The following table summarises the density of states near the Fermi level, volume per atom, shear modulus and Fermi velocity of 15 crystals that contain nickel, each calculated with r2SCAN as implemented in the unnamed code.

\begin{tabular}{lrrrrr}
\hline
crystal & structure & DOS within 0.2 eV of the Fermi level (states/eV per atom) & volume per atom (Å³) & shear modulus (GPa) & mean Fermi velocity (×10⁵ m/s) \\
\hline
NiIr3 & P4/mmm & 1.00 & 13.31 & 193.7 & 4.5 \\
Ni3Pd & Cu3Au type & 1.26 & 11.74 & 89.0 & 2.9 \\
TaNiSi & half-Heusler & 0.68 & 14.87 & 81.8 & 4.0 \\
NiAgRu2 & P4/mmm & 1.21 & 13.65 & 79.6 & 3.4 \\
NiMo3 & Cu3Au type & 0.79 & 14.28 & 77.6 & 5.5 \\
TaAlNiCu & P4mm & 0.67 & 13.31 & 69.9 & 4.7 \\
MnGaNiRh & Pmmm & 0.33 & 13.02 & 61.4 & 4.9 \\
NbNiWMo & F-43m & 1.13 & 15.08 & 58.1 & 2.8 \\
TiZnNi2 & Heusler & 0.70 & 12.27 & 57.2 & 3.8 \\
NiGe & NiAs type & 0.46 & 13.76 & 56.3 & 7.3 \\
ZnNi2Si & Heusler & 0.41 & 11.12 & 52.9 & 7.2 \\
MnNi2Sn & Heusler & 0.52 & 13.64 & 46.9 & 5.7 \\
MnNi2Ge & Heusler & 0.54 & 11.99 & 35.3 & 5.1 \\
MnNi2Sb & Heusler & 0.49 & 13.70 & 29.2 & 4.9 \\
Cd3Ni & Cu3Au type & 0.40 & 17.54 & 28.7 & 9.3 \\
\hline
\end{tabular}

The highest shear modulus in the table belongs to NiIr3, with 193.7 GPa, and the lowest shear modulus to Cd3Ni, with 28.7 GPa. In most cases, a higher shear modulus goes together with a higher density of states near the Fermi level. A comparison of MnGaNiRh with MnNi2Ge runs against this tendency: MnGaNiRh has a higher shear modulus (61.4 GPa against 35.3 GPa), and yet its density of states near the Fermi level, 0.33 states/eV per atom, is lower than the 0.54 states/eV per atom of MnNi2Ge.